Calculated values of maximum atomic spin moment and maximum gap near the Fermi level are given for 7 point defects in crystals that contain silicon. The calculations used LDA in VASP 6.6.1. All structures were relaxed with PBEsol before these calculations.

\begin{tabular}{lrrrr}
\hline
crystal & crystal structure & defect & max. spin moment of an atom (μB) & max. gap near the Fermi level (eV) \\
\hline
HfSi3O8 & C2/m & 12.5\% N & 0.57 & 2.1 \\
Si2CO6 & C2 & Si vacancy, cell of 35 atoms & 0.74 & 4.9 \\
ZrHfSi2O8 & C2/m & Si vacancy, cell of 35 atoms & 0.55 & 2.5 \\
SiO2 & P3\_221 & H interstitial, cell of 28 atoms & 0.23 & 3.8 \\
Ba3SiO5 & I4/mcm & Sb-doped, cell of 36 atoms & 0.21 & 1.8 \\
Si2GeN4 & Pm & 12.5\% Bi & 0.17 & 1.8 \\
TiSiO4 & F-43m & Ti vacancy, cell of 23 atoms & 0.65 & 3.0 \\
\hline
\end{tabular}

The maximum gap near the Fermi level and the maximum atomic spin moment broadly move together: crystals with a larger maximum gap near the Fermi level generally have a larger maximum atomic spin moment. For the H interstitial in SiO2 and HfSi3O8 with 12.5% N the order is different: the H interstitial in SiO2 has the larger maximum gap near the Fermi level (3.8 eV versus 2.1 eV), while its maximum atomic spin moment (0.23 μB) is smaller than that of HfSi3O8 with 12.5% N (0.57 μB).